Band gap and formation energy for a set of crystals of space group P3m1 that contain oxygen

We report here the band gap and formation energy of 6 crystals of space group P3m1 that contain oxygen. Each value comes from an r2SCAN calculation run in the unnamed code.

| crystal | band gap (eV) | formation energy (eV/atom) |
|---|---|---|
| InCuO2 | 0.000 | -0.99 |
| MgZn7O8 | 1.411 | -1.79 |
| ZnHgO2 | 0.000 | -0.88 |
| TiSi3O8 | 4.754 | -3.02 |
| MgHg7O8 | 0.000 | -0.53 |
| MgCd7O8 | 0.258 | -1.36 |

When the crystals are compared pairwise, the one with the larger band gap mostly has the lower formation energy.